Listed below are the work function and mean nearest-neighbour distance of 11 films with (110) faces that contain silicon, as calculated with PBE in GPAW.

| crystal | crystal structure | film | work function (eV) | mean nearest-neighbour distance (Å) |
|---|---|---|---|---|
| Si4C(110) | C2/m | 7.1 Å | 4.526 | 2.0720 |
| NiSi2(110) | fluorite | 9.6 Å | 4.756 | 2.3270 |
| NiSiGe(110) | half-Heusler | 9.9 Å | 4.695 | 2.3813 |
| NiPdSiGe(110) | Pmm2 | 7.1 Å | 4.707 | 2.3913 |
| Si(110) | I4_1/amd | 11.9 Å | 4.724 | 2.4584 |
| TiVSi4(110) | F222 | 6.1 Å | 4.227 | 2.4604 |
| TiPtSi(110) | half-Heusler | 6.3 Å | 4.146 | 2.4813 |
| WMoSi3Ge(110) | P4mm | 4.6 Å | 4.497 | 2.5529 |
| ZrTiSi2Ge2(110) | F222 | 8.8 Å | 3.983 | 2.5680 |
| TaW2Si2Ge(110) | – | 9 Å, Ta at the surface | 4.517 | 2.5833 |
| Ti2ZnSi(110) | Pmmm | 4.5 Å | 4.493 | 2.6376 |

Values of the mean nearest-neighbour distance range from 2.0720 Å for Si4C(110) to 2.6376 Å for Ti2ZnSi(110). Across the table, a larger mean nearest-neighbour distance mostly coincides with a smaller work function. An exception to this tendency is provided by Si(110) and Si4C(110): Si(110) has the larger mean nearest-neighbour distance of the two (2.4584 Å against 2.0720 Å), yet its work function (4.724 eV) is larger than that of Si4C(110) (4.526 eV).